We report calculated densities of states near the Fermi level for 12 crystals of four elements. Calculations used rev-vdW-DF2 in CP2K. The calculations used structures relaxed at the PBE level. The mean atomic mass column is obtained from composition alone, not from the calculations.

| crystal | structure | mean atomic mass (u) | DOS within 0.2 eV of the Fermi level (states/eV per atom) |
|---|---|---|---|
| TiNbAlRu | F-43m | 67 | 1.34 |
| Mo2Ge2SnC | P3m1 | 78 | 0.77 |
| Hf2Ti2CN | Cmmm | 80 | 0.53 |
| NbVRu2N4 | Cm | 50 | 0.52 |
| Ta2NbV2C5 | Immm | 62 | 0.46 |
| Ti2Ta2Si3Ge | Pmm2 | 77 | 0.46 |
| CoNiSiGe | Pmn2_1 | 55 | 0.37 |
| Li4Tl2SeC | R-3m | 66 | 0.26 |
| Ge2SnPb2C | P3m1 | 115 | 0.21 |
| TaNbAsP | Imm2 | 95 | 0.15 |
| NbWCN | Pmm2 | 76 | 0.12 |
| SnGeSiC | P3m1 | 58 | 0.05 |

Within this table, mean atomic mass does not follow density of states near the Fermi level in any evident way. Hf2Ti2CN and NbVRu2N4 have nearly equal density of states near the Fermi level (0.53 states/eV per atom and 0.52 states/eV per atom) but clearly different mean atomic mass (80 u and 50 u).

The density of states near the Fermi level averages 0.78 states/eV per atom over the 3 entries that contain titanium and 0.32 states/eV per atom over all other entries. The density of states near the Fermi level of TiNbAlRu, 1.34 states/eV per atom, is the maximum of the set. The minimum, 0.05 states/eV per atom, belongs to SnGeSiC.